Calculations with LDA in GPAW have given us the band gap and lattice parameter a of 12 crystals of space group R-3m that contain selenium, which are set out in the table below. We list the mean atomic mass only for reference, since it follows from the chemical formula and not from the calculations.

| crystal | band gap (eV) | mean atomic mass (u) | a (Å) |
|---|---|---|---|
| GaSe | 0.6 | 74.35 | 3.73 |
| Pb2SeS | 0.0 | 131.36 | 4.20 |
| Pb2TeSe | 0.3 | 155.24 | 4.38 |
| NaTiSe2 | 0.0 | 57.20 | 3.60 |
| LuTlSe2 | 0.6 | 134.32 | 3.97 |
| CdSnSe2 | 0.0 | 97.27 | 4.07 |
| Bi2Te2Se | 0.0 | 150.43 | 4.26 |
| RbLuSe2 | 1.6 | 104.59 | 4.04 |
| MgCdSe2 | 0.5 | 73.66 | 3.88 |
| Bi2Se3 | 0.0 | 130.97 | 4.10 |
| Sn2SeS | 0.0 | 87.11 | 4.10 |
| Bi2TeSe2 | 0.4 | 140.70 | 4.19 |

- The lattice parameter a ranges from 3.60 Å for NaTiSe2 up to 4.38 Å for Pb2TeSe.
- There is a general tendency for the mean atomic mass to be higher where the lattice parameter a is larger, even if not every crystal follows it.
- This tendency does not hold everywhere. Sn2SeS has a larger lattice parameter a than LuTlSe2 (4.10 Å against 3.97 Å), yet its mean atomic mass of 87.11 u is lower than the 134.32 u of LuTlSe2.
- If we group together the 3 crystals that contain tellurium, their mean lattice parameter a comes to 4.28 Å, while the other crystals average 3.97 Å.

As is usual for LDA, the calculated band gaps are expected to be smaller than those found by measurement.